Calculated values, PBE+D3 in SIESTA 5.4.2: bulk modulus and maximum zone-centre phonon frequency without LO shift for 10 crystals that contain indium, one row per crystal. The mean atomic mass is fixed by the formula, so it is not part of the calculated results.

```
crystal       structure  mean atomic mass (u)  bulk modulus (GPa)  max. phonon at Γ, no LO shift (cm⁻¹)
InN            wurtzite                  64.4              115.17                                541.65
In5AsP4             I-4                  77.3               60.66                                332.71
GaIn4As2P3          R3m                  77.2               58.67                                326.05
InAgTeS      I2_12_12_1                  95.6               49.11                                286.88
Al2GaIn2Sb5         R3m                  96.2               47.14                                318.61
AlGa2InSb4         P3m1                  96.0               46.82                                316.37
AlGaIn2Sb4           Cm                 101.7               45.94                                306.09
GaInS2              R3m                  62.2               31.18                                325.90
GaInSe2             R3m                  85.6               30.17                                267.92
InAgI4             P2/m                 121.7               19.04                                153.34
```

Of all rows, InN shows the highest maximum zone-centre phonon frequency without LO shift, at 541.65 cm⁻¹. The lowest maximum zone-centre phonon frequency without LO shift belongs to InAgI4, at 153.34 cm⁻¹. On the whole the maximum zone-centre phonon frequency without LO shift goes up with the bulk modulus, with some exceptions. InAgTeS and GaInS2 do not fit the trend: bulk modulus 49.11 GPa against 31.18 GPa, yet maximum zone-centre phonon frequency without LO shift 286.88 cm⁻¹ against 325.90 cm⁻¹, so the maximum zone-centre phonon frequency without LO shift of InAgTeS is lower.